Calculated values of band gap and ionisation energy for 16 films that contain tin follow. Method: HSE06@PBE. Program: GPAW 26.7.0. All structures had been relaxed with PBE prior to the calculations.

```
crystal          crystal structure             film  band gap (eV)  ionisation energy (eV)
SnPb2S3(110)                I4/mmm            8.9 Å          1.155                    4.53
CsKSnCl6(110)                F-43m           11.2 Å          3.954                    8.27
PtSnSe4(110)                  Imma           10.9 Å          0.911                    6.03
MgSnO3(0001)                   R-3           19.0 Å          4.332                    7.45
Rb2SnF6(10-10)               P-3m1            5.4 Å          7.564                    9.00
SnSeS(110)                    Imma            5.4 Å          1.744                    6.37
Si2Ge3Sn(100)                I-4m2  4.1 Å, H-capped          2.089                    5.09
BaAg2SnS4(001)                I222            8.3 Å          2.301                    6.04
Mg2SiSnN4(100)                 I-4            4.7 Å          1.690                    5.20
SnO2(100)                     Pbcn            7.2 Å          2.694                    9.31
CdSnO3(100)                   C2/m            5.8 Å          2.288                    8.28
SnPbTeS(11-20)                 R3m            6.6 Å          0.789                    4.70
GeSnTeSe(11-20)                R3m            8.5 Å          1.157                    5.01
Tl2SnCl6(111)                Fm-3m            5.9 Å          3.914                    8.22
SnPbO2(110)                   Imma            5.9 Å          1.872                    4.99
SiSnC2(11-20)                  R3m            6.7 Å          1.083                    5.43
```

For SnO2(100) the ionisation energy is 9.31 eV, the highest ionisation energy listed. For SnPb2S3(110) it is 4.53 eV, the lowest ionisation energy listed. In most cases, the band gap is larger where the ionisation energy is higher. PtSnSe4(110) runs against this: its ionisation energy is higher than that of SnPbO2(110) (6.03 eV against 4.99 eV), yet its band gap is smaller (0.911 eV against 1.872 eV). SnO2(100) compared with MgSnO3(0001) is an exception too. Although the ionisation energy of SnO2(100) is higher (9.31 eV against 7.45 eV), its band gap is smaller: 2.694 eV against 4.332 eV. The mean ionisation energy is 4.74 eV among the 3 crystals that contain lead and 6.90 eV among the others.